Crystals of space group Pm: band gaps

Calculations with HSEsol in VASP gave the band gaps listed here for 7 crystals of space group Pm. All calculations use crystal structures relaxed previously with PBEsol. No calculation is needed for the mean atomic mass, which follows from the formula.

```
crystal       band gap (eV)  mean atomic mass (u)
Si3Ge3N8              4.818                 29.59
Cu4BiSb3S8            1.329                 67.81
Al4Ga4Sb3As5          0.891                 70.42
SiGe                  0.864                 50.36
ZrCu2PbS4             0.740                 69.22
ZrCu2PbSe4            0.544                 92.67
ZrCu2PbTe4            0.268                116.99
```

A higher mean atomic mass is, as a rule, accompanied by a smaller band gap. Cu4BiSb3S8 departs from this pattern relative to SiGe. Its mean atomic mass is higher, 67.81 u against 50.36 u, while its band gap is larger, 1.329 eV against 0.864 eV. Splitting the table gives a mean band gap of 0.720 eV for the 4 crystals that contain copper and 2.191 eV for all others. The largest band gap in the table belongs to Si3Ge3N8, at 4.818 eV, and the smallest to ZrCu2PbTe4, at 0.268 eV.

The calculations do not settle which of these crystals can actually be made. Some of them exist only on paper.